Here we give calculated minimum direct gap, layer spacing, mean nearest-neighbour distance and interlayer binding energy for 6 sheets that contain selenium. All values come from PBE+D3(BJ) runs in the unnamed plane-wave code.

```
crystal                           form  minimum direct gap (eV)  layer spacing (Å)  mean nearest-neighbour distance (Å)  binding energy of the two layers (J/m²)
BiSbSe3        turned 180°, Se over Se                     0.67            10.4932                                 2.86                                     0.22
GaInSe2        turned 180°, Se over In                     1.12             8.2105                                 2.57                                     0.29
InSe           turned 180°, Se over In                     1.14             8.3933                                 2.66                                     0.29
WSeS                parallel, S over W                     1.25             6.2074                                 2.45                                     0.55
HfSe2          turned 180°, Se over Se                     1.43             6.6957                                 2.67                                     0.28
GaSe     turned 180°, Se over a hollow                     1.51             7.9044                                 2.46                                     0.30
```

The largest minimum direct gap in the table belongs to GaSe (1.51 eV), the smallest to BiSbSe3 (0.67 eV). Broadly, a larger layer spacing goes with a smaller minimum direct gap in this set. Compare GaSe and WSeS: GaSe has the larger layer spacing, 7.9044 Å against 6.2074 Å, yet its minimum direct gap of 1.51 eV is larger than the 1.25 eV found for WSeS.